Calculated formation energy and density for crystals that contain scandium

This table holds calculated formation energy and density for 10 crystals that contain scandium. The method was r2SCAN, and the program VASP.

| crystal | structure | formation energy (eV/atom) | density (g/cm³) |
|---|---|---|---|
| ScGaN2 | C2/m | −1.1599 | 5.627 |
| ScInN2 | Pmmn | −1.0547 | 6.454 |
| LaScAu2O4 | C2/m | −2.3857 | 8.045 |
| ScAlN2 | Pmm2 | −1.7276 | 4.170 |
| ScHfGa4 | Pmma | −0.4960 | 8.080 |
| KScNb2O6 | P4/mmm | −2.7432 | 4.828 |
| Y2ScIn5N8 | Pm | −0.7407 | 7.245 |
| ScAuTe2 | P-3m1 | −0.7789 | 7.942 |
| KScTi2O6 | Amm2 | −3.2010 | 3.866 |
| Sc2AlN3 | C2/m | −1.8662 | 4.200 |

Of all entries, ScHfGa4 has the highest formation energy (−0.4960 eV/atom) and KScTi2O6 the lowest (−3.2010 eV/atom). As a tendency, the crystals whose formation energy is higher also show a higher density. ScGaN2 and LaScAu2O4 do not follow the tendency. The formation energy is −1.1599 eV/atom for ScGaN2 and −2.3857 eV/atom for LaScAu2O4, so higher for ScGaN2, while the density of ScGaN2 (5.627 g/cm³) is lower than that of LaScAu2O4 (8.045 g/cm³).